Band gap and effective electron mass of crystals of space group R3m

The table below lists 11 crystals of space group R3m with their band gap and effective electron mass, all calculated with RPBE in SIESTA 5.4.2. Before these calculations, the structures were relaxed with a different method, PBEsol. A word of caution: such calculations say nothing about whether all of these crystals can be made, and some of them exist only on paper.

```
crystal      band gap (eV)  electron mass (mₑ)
Mg3AlInO6            2.860               0.352
MgAlInO4             2.744               0.319
SiC                  1.904               0.519
InGaZnO4             1.514               0.212
MgZn3CdTe5           1.384               0.116
MgCd3Se3S            1.277               0.128
AlGa6As4P3           1.189               0.197
AlGa2In2P5           1.135               0.126
AlGa2In2N5           0.706               0.111
Si9Ge5               0.457               0.284
MgCd3Hg3Te7          0.421               0.039
```

The largest effective electron mass in the table belongs to SiC (0.519 mₑ). The smallest effective electron mass belongs to MgCd3Hg3Te7 (0.039 mₑ). Crystals with a larger effective electron mass mostly have a larger band gap as well, although this is a tendency rather than a strict rule.

Compare Si9Ge5 with MgZn3CdTe5. Although the effective electron mass of Si9Ge5 (0.284 mₑ) is larger than that of MgZn3CdTe5 (0.116 mₑ), the band gap of Si9Ge5 (0.457 eV) is smaller than that of MgZn3CdTe5 (1.384 eV). The 3 crystals that contain cadmium have a mean effective electron mass of 0.094 mₑ, while the others have a mean of 0.265 mₑ.